**A table of density and transverse speed of sound for crystals that contain indium**

We calculated the density and transverse speed of sound for 11 crystals that contain indium and collected the results in the table below. The method was CHGNet 0.3.0, and the program was the chgnet package. The mean atomic mass depended only on the formula, so it was not part of the calculated results.

```
crystal    structure  density (g/cm³)  transverse speed of sound (km/s)  mean atomic mass (u)
InCuTe2        I-42d              5.8                              0.54                108.39
GaInAs2         P3m1              5.2                              0.69                 83.60
Ga3InAs4       P-43m              5.1                              0.76                 77.96
AlInP2         P-4m2              3.7                              1.50                 50.94
ScIn3N4          R3m              5.9                              2.04                 55.68
Al3InP4        P-43m              3.0                              2.13                 39.96
In2O3           R-3c              7.0                              2.43                 55.53
VIn2PO8         Amm2              4.5                              2.44                 36.63
AlGaIn2N4         Pm              5.9                              2.76                 47.80
MnIn2FeO6      P-6m2              5.9                              2.89                 43.64
ScInO3           R3c              5.5                              3.15                 41.55
```

Next we compared the mean atomic mass with the transverse speed of sound. Crystals with a higher mean atomic mass mostly had a lower transverse speed of sound, though not in every case. Not all crystals followed this. Compared with Al3InP4, AlGaIn2N4 had a higher mean atomic mass, 47.80 u against 39.96 u, and still a higher transverse speed of sound, 2.76 km/s against 2.13 km/s. The transverse speed of sound was highest for ScInO3 at 3.15 km/s and lowest for InCuTe2 at 0.54 km/s.